# How films with (11-20) faces compare: ionisation energy and band gap

This table covers 19 films with (11-20) faces. Its columns show the ionisation energy and band gap. Each value is the result of a calculation with r2SCAN, done in VASP 6.6.1.

```
crystal,crystal structure,film,ionisation energy (eV),band gap (eV)
SrCaCu2P2(11-20),P-3m1,6.0 Å,3.9,0.715
Ge3Sn2Te4Se(11-20),R3m,4.3 Å,4.9,1.025
MgCdS2(11-20),R-3m,11.4 Å,5.3,1.314
In2SbP(11-20),P3m1,8.9 Å,5.2,1.341
Pb2TeS(11-20),R-3m,8.9 Å,4.8,1.433
MgS2(11-20),R-3m,5.9 Å,5.0,1.442
KSn2AsBr2(11-20),P-6m2,4.2 Å,4.6,1.461
CdSnAs2(11-20),R-3m,4.0 Å,5.4,1.493
ZnSiN2(11-20),P3m1,6.1 Å,5.5,1.653
MgHg2S3(11-20),P3m1,8.2 Å,6.1,1.679
ZnCd4Te5(11-20),R3m,6.8 Å,5.5,1.944
Cd2SeS(11-20),P3m1,8.4 Å,6.2,2.133
Al2InAs3(11-20),P3m1,4.1 Å,5.8,2.187
CdTe(11-20),wurtzite,6.9 Å,5.7,2.233
ScAlN2(11-20),R3m,11.5 Å,4.2,2.296
Zn2CdSeS2(11-20),P3m1,7.9 Å,6.1,2.359
AlInP2(11-20),R3m,4.0 Å,6.0,2.398
Ge(11-20),P6_3/mmc,"4.0 Å, H-capped",5.6,3.067
LuGaO3(11-20),R3c,8.1 Å,6.7,3.077
```

LuGaO3(11-20) has the highest ionisation energy in the table, at 6.7 eV. SrCaCu2P2(11-20) has the lowest, at 3.9 eV. Crystals with a larger band gap mostly have a higher ionisation energy as well. The rule is not strict, though. ScAlN2(11-20) and CdSnAs2(11-20) go against the trend. The band gap is 2.296 eV for ScAlN2(11-20) and 1.493 eV for CdSnAs2(11-20). But the ionisation energy is 4.2 eV for ScAlN2(11-20) and 5.4 eV for CdSnAs2(11-20), so it is lower for ScAlN2(11-20).